Each row gives the band gap, ionisation energy and electron affinity of one of 6 sheets that contain tellurium, as calculated with PBE in ABINIT. All calculations use structures relaxed earlier with PBEsol.

| crystal | band gap (eV) | ionisation energy (eV) | electron affinity (eV) |
|---|---|---|---|
| Bi2Te3 | 1.11 | 5.2 | 4.107 |
| InTe | 1.29 | 5.0 | 3.713 |
| Sb2Te3 | 0.77 | 4.8 | 4.026 |
| In2Te3 | 0.70 | 4.8 | 4.087 |
| WMoTe4 | 1.17 | 4.7 | 3.547 |
| WTe2 | 1.23 | 4.7 | 3.462 |

Of all entries, InTe has the largest band gap, at 1.29 eV, and In2Te3 the smallest, at 0.70 eV. Where the electron affinity is larger, the band gap is mostly smaller. An exception: Bi2Te3, with electron affinity 4.107 eV, has a band gap of 1.11 eV, while Sb2Te3, with electron affinity 4.026 eV, has 0.77 eV. So Bi2Te3 has the larger electron affinity, but its band gap is larger.